**Hydrogen-doped crystals that contain nitrogen: substitution energy and density of states near the Fermi level**

The table lists substitution energy and density of states near the Fermi level for 7 hydrogen-doped crystals that contain nitrogen. All values were calculated at the PBEsol level with Quantum ESPRESSO.

| crystal | crystal structure | defect | substitution energy (eV) | DOS within 0.4 eV of the Fermi level (states/eV per atom) |
|---|---|---|---|---|
| ZrN | rock salt | H-doped, cell of 32 atoms | 2.7 | 0.32 |
| ZrHf4N5 | R-3m | H-doped, cell of 30 atoms | 3.1 | 0.30 |
| HfTiN2 | P4/mmm | H-doped, +2% biaxial strain in the (001) plane, cell of 32 atoms | 3.1 | 0.41 |
| Hf2CN | P2/m | H-doped, cell of 24 atoms | 2.9 | 0.22 |
| Hf3CN2 | P2/m | H-doped, cell of 24 atoms | 2.8 | 0.25 |
| Zr2Ti2CN3 | R-3m | H-doped, cell of 32 atoms | 2.2 | 0.32 |
| HfNbCN | P3m1 | H-doped, cell of 36 atoms | 2.4 | 0.26 |

The highest density of states near the Fermi level in the table belongs to H-doped HfTiN2, at 0.41 states/eV per atom. The lowest belongs to H-doped Hf2CN, at 0.22 states/eV per atom. The density of states near the Fermi level does not follow the substitution energy in any obvious way. The 4 crystals that contain carbon have a mean density of states near the Fermi level of 0.26 states/eV per atom. The others average 0.34 states/eV per atom.

The defects are neutral. Their energies are for atoms exchanged with the pure elements.